For 8 elemental crystals, density of states near the Fermi level, elastic constant C12 and elastic constant C11 were computed using PBE+D3(BJ) in CP2K 2026.2, and the results are collected below.

```
crystal       DOS within 0.2 eV of the Fermi level (states/eV per atom)  C12 (GPa)  C11 (GPa)
Ca (bcc)                                                          1.445      18.67         17
Ba (bcc)                                                          1.073       8.14          8
Sn (I4/mmm)                                                       0.549      45.49         55
Sn (fcc)                                                          0.530      50.46         52
Na (bcc)                                                          0.438       8.07         10
Mg (bcc)                                                          0.372      39.85         29
Sn (diamond)                                                      0.063      27.19         58
Ge (diamond)                                                      0.020      37.68        106
```

At 1.445 states/eV per atom, the density of states near the Fermi level of Ca is the highest in the set, while Ge sits at the bottom with 0.020 states/eV per atom. Sorting by density of states near the Fermi level puts the crystals roughly, but not strictly, in order of falling elastic constant C11. Sn (I4/mmm) and Na go against this: Sn (I4/mmm) has the higher density of states near the Fermi level (0.549 states/eV per atom against 0.438 states/eV per atom), yet its elastic constant C11 is higher, 55 GPa against 10 GPa.